Maximum lasting d-shell moment, maximum instantaneous d-shell moment and Sommerfeld coefficient of crystals of three elements

The table below lists the maximum lasting d-shell moment, maximum instantaneous d-shell moment and Sommerfeld coefficient of 11 crystals of three elements, which we calculate with PBEsol+DMFT in w2dynamics. All structures come from a prior relaxation with r2SCAN. The DMFT results are for the paramagnetic state at 600 K.

```
crystal	max. lasting moment of a d shell (μB)	max. instantaneous moment of a d shell (μB)	Sommerfeld coefficient γ (mJ/(K²·mol of atoms))
YFeCo (Imma)	1.734	2.325	19.0
Co6NiPd (Pmm2)	0.963	1.678	18.2
Co3Ni3Ru (R3m)	0.958	1.688	13.4
Ti2CuSb3 (P-4m2)	0.241	1.665	2.5
Hf5TiSi4 (P4/m)	0.338	1.640	2.0
ZrTiGe (P4/nmm)	0.229	1.646	2.0
Ti2AlW (P4/mmm)	0.106	1.613	1.5
PdPt3Se8 (R-3)	0.065	0.876	1.2
TaW5Mo2 (I4/mmm)	0.000	1.718	1.1
NiIrSi2 (Pmc2_1)	0.024	0.976	0.8
NbGaO2 (R-3m)	0.091	1.535	0.7
```

As a rule, where the Sommerfeld coefficient is larger, the maximum lasting d-shell moment is larger too. The tendency does not hold for TaW5Mo2 and NbGaO2. With 1.1 mJ/(K²·mol of atoms) against 0.7 mJ/(K²·mol of atoms), TaW5Mo2 has the larger Sommerfeld coefficient, yet its maximum lasting d-shell moment (0.000 μB) is smaller than that of NbGaO2 (0.091 μB).